The table lists the electron affinity and mean nearest-neighbour distance of 8 films that contain nitrogen, calculated with PBEsol in VASP 6.6.1.

<table>
<tr><th>crystal</th><th>crystal structure</th><th>film</th><th>electron affinity (eV)</th><th>mean nearest-neighbour distance (Å)</th></tr>
<tr><td>Sc2InN3(001)</td><td>–</td><td>10 Å, Sc at the surface</td><td>3.103</td><td>2.1400</td></tr>
<tr><td>Ta3N5(001)</td><td>Cmcm</td><td>5.1 Å</td><td>4.481</td><td>1.9295</td></tr>
<tr><td>YScInN3(100)</td><td>C2/m</td><td>9.8 Å</td><td>2.506</td><td>2.1495</td></tr>
<tr><td>InAlN2(010)</td><td>Pna2_1</td><td>13.3 Å</td><td>4.306</td><td>1.9276</td></tr>
<tr><td>Li2CN2(100)</td><td>I4/mmm</td><td>3.7 Å</td><td>1.334</td><td>1.5301</td></tr>
<tr><td>Sc2AlN3(001)</td><td>Immm</td><td>9.2 Å</td><td>2.488</td><td>2.0509</td></tr>
<tr><td>NbN(110)</td><td>I4_1md</td><td>5.1 Å</td><td>2.922</td><td>2.1107</td></tr>
<tr><td>Al2PN(11-20)</td><td>P3m1</td><td>3.5 Å</td><td>3.158</td><td>1.9110</td></tr>
</table>

Sorting the rows by electron affinity leaves the mean nearest-neighbour distance without any recognisable pattern. The electron affinity ranges from 1.334 eV for Li2CN2(100) to 4.481 eV for Ta3N5(001).